**Calculated volume per atom, elastic constant C11, Young's modulus and elastic constant C33 of crystals of space group R-3m**

I calculated the volume per atom, elastic constant C11, Young's modulus and elastic constant C33 of 11 crystals of space group R-3m with PET-OMat-S in UPET 0.3.1 and list the results in the table below.

| crystal | volume per atom (Å³) | C11 (GPa) | Young's modulus (GPa) | C33 (GPa) |
|---|---|---|---|---|
| Ta4Nb3C7 | 11.32 | 516.41 | 428.8 | 479.8 |
| Hf2Ti2C3N | 11.24 | 462.83 | 411.6 | 450.2 |
| Be2GaCo4Ge | 10.39 | 344.29 | 254.6 | 360.9 |
| Nb6MoN7 | 10.93 | 337.07 | 162.2 | 301.2 |
| ZnFe6Si | 11.25 | 240.76 | 146.4 | 305.7 |
| CoNi2RuSi8 | 13.64 | 195.46 | 104.5 | 224.4 |
| TiRuSi4 | 15.60 | 162.23 | 146.2 | 287.3 |
| AuIrSe2 | 22.98 | 126.60 | 77.2 | 237.4 |
| Ge2SeS | 21.40 | 102.03 | 85.0 | 82.9 |
| ScTlS2 | 23.60 | 91.22 | 72.5 | 98.3 |
| HgSnSe2 | 26.03 | 68.67 | 18.0 | 65.8 |

HgSnSe2 shows the largest volume per atom in the table, 26.03 Å³, while Be2GaCo4Ge shows the smallest, 10.39 Å³. Across the table, the Young's modulus and the volume per atom broadly move in opposite directions. Compare Ta4Nb3C7 and Nb6MoN7. The Young's modulus of Ta4Nb3C7 is higher (428.8 GPa against 162.2 GPa), but its volume per atom is larger (11.32 Å³ against 10.93 Å³), contrary to the tendency. I find a mean volume per atom of 23.47 Å³ for the 3 crystals that contain selenium, and of 13.50 Å³ for all others.